# Table of minimum direct gaps for crystals that contain vanadium

Calculations with PBE in Quantum ESPRESSO gave the minimum direct gaps of 9 crystals that contain vanadium. These values are collected in the table. The structures used here come from an earlier relaxation with PBEsol. Unlike the other columns, the mean atomic mass is fixed by the formula. It was not calculated.

| crystal | structure | minimum direct gap (eV) | mean atomic mass (u) |
|---|---|---|---|
| TaVO5 | I4mm | 0.20 | 45 |
| TaVP2O10 | Amm2 | 1.96 | 32 |
| V2O5 | Pbam | 1.26 | 26 |
| LaVN2F2 | Imma | 1.42 | 43 |
| Cs4LiV2AgO8 | Cm | 3.21 | 55 |
| V2ZnO6 | C2 | 2.66 | 29 |
| Ba2LaVO6 | I4/m | 1.74 | 56 |
| Ca2VN3 | C2/c | 1.86 | 29 |
| Ba2VBiO6 | I4/m | 1.00 | 63 |

The mean atomic mass and the minimum direct gap are not clearly related here.